### Computed formation energy and maximum atomic spin moment of crystals that contain manganese

The table lists the formation energy and maximum atomic spin moment of 12 crystals that contain manganese, calculated at the PBE level with GPAW 26.7.0.

| crystal | structure | formation energy (eV/atom) | max. spin moment of an atom (μB) |
|---|---|---|---|
| MnAlGaFeF10 | Cm | -2.60 | 4.5 |
| MnTl2CoCl6 | P-3m1 | -0.92 | 4.2 |
| MgMnS2 | Cm | -0.84 | 4.2 |
| MnPbTe2 | C2/m | -0.19 | 4.1 |
| MnFePd6 | P4/mmm | -0.17 | 3.8 |
| MnAu | CsCl type | -0.04 | 3.8 |
| Y4Ti2MnCuO12 | P-1 | -2.91 | 3.6 |
| Mn5Ge3 | P6_3/mcm | -0.09 | 3.0 |
| MnFe2Co8Ni | Cmm2 | 0.04 | 2.7 |
| MnFe2Ni3 | Pmma | -0.03 | 2.6 |
| MnFePt | Fmm2 | -0.10 | 2.5 |
| MnFe3 | C2/m | 0.05 | 1.8 |

Among the crystals considered, MnFe3 has the highest formation energy (0.05 eV/atom), while Y4Ti2MnCuO12 has the lowest (-2.91 eV/atom). A higher formation energy is, for the most part, accompanied by a smaller maximum atomic spin moment. One departure from the trend concerns MgMnS2 and Y4Ti2MnCuO12: the formation energy of MgMnS2 is higher (-0.84 eV/atom versus -2.91 eV/atom), yet its maximum atomic spin moment (4.2 μB) is larger than that of Y4Ti2MnCuO12 (3.6 μB). These results do not show that every crystal considered can be synthesised. Several of the structures are hypothetical.